## Effective hole mass, mean nearest-neighbour distance and minimum direct gap across a set of crystals of space group Pm

We calculated the effective hole mass, mean nearest-neighbour distance and minimum direct gap of 16 crystals of space group Pm with LDA, running the calculations in VASP. The table gathers the results.

```
crystal     hole mass (mₑ)  mean nearest-neighbour distance (Å)  minimum direct gap (eV)
GaIn7As2P6             0.1                                 2.49                     0.36
GaIn5P6                0.1                                 2.46                     0.62
Cd8Se7S                0.2                                 2.58                     0.51
Ga4Se3S                0.2                                 2.39                     0.94
MgZn3Se3S              0.3                                 2.39                     1.55
Zn5CdHg2S8             0.3                                 2.33                     0.89
Al2In2As3P             0.4                                 2.45                     0.80
Mg3Cd4HgS8             0.4                                 2.45                     1.24
Hf3GeSn4N8             0.6                                 2.02                     1.62
BaZr2PbO6              0.7                                 2.15                     3.43
YAlGa2As4              0.7                                 2.46                     0.72
W4Se5S3                0.8                                 2.44                     1.17
YAlGa2P4               0.8                                 2.37                     1.13
Si2GeN4                1.2                                 1.74                     3.85
ScAlGa2N4              1.4                                 1.92                     2.98
YAlGa2N4               2.0                                 1.93                     2.23
```

The largest mean nearest-neighbour distance belongs to Cd8Se7S (2.58 Å), the smallest to Si2GeN4 (1.74 Å). In this table, minimum direct gap and mean nearest-neighbour distance tend to pull against each other, with a larger minimum direct gap in most cases pairing with a smaller mean nearest-neighbour distance. The trend breaks for Mg3Cd4HgS8 and Zn5CdHg2S8: Mg3Cd4HgS8 has a larger minimum direct gap (1.24 eV, against 0.89 eV for Zn5CdHg2S8), but the mean nearest-neighbour distance of Mg3Cd4HgS8 is larger, at 2.45 Å against 2.33 Å. These calculations do not settle whether all of the crystals can be made. Some of them have so far only been studied on paper.